The table below collects the calculated minimum direct gaps of 15 crystals that contain silicon, obtained with LDA in SIESTA 5.4.2. Before these calculations, the structures were relaxed with another method, PBEsol. Unlike the other columns, the mean atomic mass comes from the formula, not from the calculations.

| crystal | structure | minimum direct gap (eV) | mean atomic mass (u) |
|---|---|---|---|
| Zn2SiO4 | Pbam | 2.5 | 31.83 |
| MgSiO3 | C2/c | 4.7 | 20.08 |
| HfSiC2 | P6_3mc | 1.0 | 57.65 |
| SiGe | C2/c | 0.7 | 50.36 |
| SiGe | wurtzite | 0.4 | 50.36 |
| HfSiO4 | I-4m2 | 3.9 | 45.10 |
| SiGe | Pmma | 0.6 | 50.36 |
| Si9Ge | I-4m2 | 0.4 | 32.54 |
| SiGe4Sn | C2 | 0.4 | 72.89 |
| SiGe3 | R-3m | 0.2 | 61.49 |
| SiO2 | C2/c | 5.7 | 20.03 |
| Si3SnC4 | P3m1 | 2.6 | 31.38 |
| SiGeSn2O8 | Cmm2 | 1.2 | 38.84 |
| Si7Ge | P3m1 | 0.8 | 33.65 |
| Si2C3 | C2/m | 1.5 | 18.44 |

Crystals with a higher mean atomic mass mostly have a smaller minimum direct gap. For HfSiC2, the mean atomic mass of 57.65 u exceeds the 32.54 u of Si9Ge, yet its minimum direct gap is larger, 1.0 eV against 0.4 eV, contrary to the trend. Another counterexample involves HfSiO4 and Si2C3. The mean atomic mass of HfSiO4 is higher, at 45.10 u against 18.44 u for Si2C3, whereas its minimum direct gap, 3.9 eV, is larger than that of Si2C3, 1.5 eV. Across the table, the minimum direct gap is largest for SiO2 (5.7 eV) and smallest for SiGe3 (0.2 eV). The 5 crystals that contain oxygen have a mean minimum direct gap of 3.6 eV, the others one of 0.9 eV.